## Crystals of space group Fm-3m, density and volume per atom

Values for density and volume per atom of 6 crystals of space group Fm-3m come from PBEsol calculations run in the unnamed code. Mean atomic masses are from the formulas, not from the runs.

| crystal | density (g/cm³) | volume per atom (Å³) | mean atomic mass (u) |
|---|---|---|---|
| Pr2TiNiO6 | 7.147 | 11.255 | 48 |
| Cu3Pt | 12.917 | 12.397 | 96 |
| Cs2InAuBr6 | 5.403 | 32.486 | 106 |
| Cs2InAgF6 | 5.454 | 18.345 | 60 |
| Ba2AlOsSe6 | 6.545 | 24.502 | 97 |
| Ba2TaBiO6 | 8.025 | 15.737 | 76 |

Cu3Pt tops the table in density with 12.917 g/cm³, while Cs2InAuBr6 sits at the bottom with 5.403 g/cm³. Crystals with a larger volume per atom mostly have a lower density. An exception: Cu3Pt has a larger volume per atom than Pr2TiNiO6 (12.397 Å³, 11.255 Å³), and still its density is higher (12.917 g/cm³, 7.147 g/cm³). Density is mean atomic mass over volume per atom. For Cu3Pt the mass is 96 u, for Pr2TiNiO6 it is 48 u, and that difference is large enough to make Cu3Pt denser despite its larger volume per atom.